Table of formation energy, mean nearest-neighbour distance and band gap for crystals of space group I-4 that contain selenium

I ran PBEsol calculations in the unnamed code for 11 crystals of space group I-4 that contain selenium, and the table collects their formation energy, mean nearest-neighbour distance and band gap. The mean atomic mass column comes from the chemical formula alone.

| crystal | formation energy (eV/atom) | mean nearest-neighbour distance (Å) | band gap (eV) | mean atomic mass (u) |
|---|---|---|---|---|
| Cd4HgSe5 | -0.494 | 2.635 | 0.17 | 104.5 |
| CuAgHgSnSe4 | -0.234 | 2.468 | 0.00 | 100.8 |
| MgAg2GeSe4 | -0.420 | 2.466 | 0.41 | 78.6 |
| Ga2CdSe4 | -0.592 | 2.452 | 1.37 | 81.1 |
| AlGaHgSe4 | -0.578 | 2.445 | 1.31 | 87.6 |
| MnCuAgSnSe4 | -0.240 | 2.443 | 0.00 | 82.6 |
| ZnCuAgSnSe4 | -0.331 | 2.440 | 0.00 | 83.9 |
| Al2CdSe4 | -0.775 | 2.438 | 2.04 | 68.9 |
| BeCd4Se5 | -0.600 | 2.431 | 0.95 | 85.4 |
| BeCu2GeSe4 | -0.369 | 2.289 | 0.32 | 65.6 |
| GaAg2BSe4 | -0.237 | 2.249 | 0.81 | 76.5 |

For the crystals that contain copper, 4 in all, the band gap averages 0.08 eV. For the remaining ones it averages 1.01 eV. Sorting by band gap puts the crystals roughly, but not exactly, in order of falling formation energy. One exception is GaAg2BSe4: its band gap is larger than that of Cd4HgSe5 (0.81 eV against 0.17 eV), yet its formation energy is higher (-0.237 eV/atom against -0.494 eV/atom).

Whether these crystals can all be made is outside what the calculations show, and a few of them exist only on paper.